**Sheets that contain tin: mean nearest-neighbour distance and energy above the bulk**

The table contains 11 sheets that contain tin together with their mean nearest-neighbour distance and energy above the bulk, which were calculated with PET-MAD-S 1.6+D3(BJ) in UPET.

```
crystal             form  mean nearest-neighbour distance (Å)  energy above the bulk (J/m²)
SnF4            2 layers                                1.946                         0.511
SnO             3 layers                                2.114                         0.347
W2SnSe2S4       2 layers                                2.461                         0.427
Hf2TiSnS8       2 layers                                2.498                         0.369
ZnSnSe2     single layer                                2.541                         0.307
GeSn2Se4S2      2 layers                                2.571                         0.336
Sn2SeS3         2 layers                                2.594                         0.314
SnSeS           5 layers                                2.628                         0.317
Sn4Se5S3    single layer                                2.634                         0.296
Sn4Te3SeS4  single layer                                2.697                         0.318
Mg2SnBr6    single layer                                2.712                         0.180
```

Crystals with a higher energy above the bulk tended to have a smaller mean nearest-neighbour distance. An exception to this was Sn4Te3SeS4: its energy above the bulk (0.318 J/m²) was higher than that of ZnSnSe2 (0.307 J/m²), but its mean nearest-neighbour distance (2.697 Å) was larger than that of ZnSnSe2 (2.541 Å). SnF4 came out with the highest energy above the bulk, 0.511 J/m², and Mg2SnBr6 with the lowest energy above the bulk, 0.180 J/m².